## Table of maximum zone-centre phonon frequency without LO shift and mean nearest-neighbour distance for crystals that contain oxygen

For 11 crystals that contain oxygen the calculated maximum zone-centre phonon frequency without LO shift and mean nearest-neighbour distance are given below. The calculations used PBEsol and were run in the unnamed plane-wave code. The mean atomic masses were worked out from the formulas alone.

| crystal | structure | max. phonon at Γ, no LO shift (cm⁻¹) | mean atomic mass (u) | mean nearest-neighbour distance (Å) |
|---|---|---|---|---|
| Sr3ZnO | Pm-3m | 224.83 | 68.85 | 2.761 |
| La3SnO | Pm-3m | 363.34 | 110.29 | 2.702 |
| LaClO | P4/nmm | 460.50 | 63.45 | 2.614 |
| MgZnO2 | P-3m1 | 641.49 | 30.42 | 2.115 |
| V2Pb3O7 | I4/mmm | 533.85 | 69.62 | 2.091 |
| KBaV2O6 | Fm-3m | 723.89 | 37.43 | 2.078 |
| ScHfTaO6 | P4_2nm | 821.49 | 55.60 | 2.010 |
| ZnO | R3m | 537.82 | 40.69 | 1.969 |
| LuTaO4 | Pnc2 | 820.46 | 69.99 | 1.956 |
| ScGa2Cu3O6 | C2/m | 697.46 | 39.25 | 1.880 |
| ZrGeO4 | P4/nbm | 778.41 | 37.98 | 1.860 |

Broadly, a higher maximum zone-centre phonon frequency without LO shift comes with a smaller mean nearest-neighbour distance in this table, although the pattern is not strict. The tendency does not hold for ScHfTaO6 and ScGa2Cu3O6. Although ScHfTaO6 has the higher maximum zone-centre phonon frequency without LO shift, 821.49 cm⁻¹ compared with 697.46 cm⁻¹, its mean nearest-neighbour distance of 2.010 Å is larger than the 1.880 Å of ScGa2Cu3O6.

For the 3 entries that contain zinc, the mean maximum zone-centre phonon frequency without LO shift is 468.05 cm⁻¹. The remaining entries give 649.92 cm⁻¹. The maximum zone-centre phonon frequency without LO shift is highest for ScHfTaO6, with 821.49 cm⁻¹, and lowest for Sr3ZnO, with 224.83 cm⁻¹.